The following table holds formation energies of 9 crystals that contain germanium, as computed with PBEsol in CP2K. The mean atomic mass is not a calculated result. It follows directly from the formula. Calculations of this kind leave open whether every crystal here can be made. Some of them exist only on paper.

```
crystal      structure  mean atomic mass (u)  formation energy (eV/atom)
GeSnO3            Amm2                  47.9                     −1.1903
Ba4SiGe3O12         P1                  49.4                     −2.4658
HfGeO4          P2_1/m                  52.5                     −2.5676
HfGeO4        I4_1/amd                  52.5                     −2.6470
Co6Ni2SiGe3       P3m1                  59.7                     −0.1550
NbWSi3Ge            Cm                  72.3                     −0.4027
VW4Si7Ge3           Cm                  80.1                     −0.2526
GeTe         NiAs type                 100.1                     −0.0722
Ni2Pt4Ge3         Amm2                 124.0                     −0.2711
```

We see a general tendency for a higher formation energy to go with a higher mean atomic mass. Not every pair follows the pattern. For GeSnO3 and HfGeO4 (I4_1/amd), the formation energies are −1.1903 eV/atom and −2.6470 eV/atom, so GeSnO3 has the higher formation energy, yet the mean atomic masses are 47.9 u and 52.5 u, and the mean atomic mass of GeSnO3 is the lower one.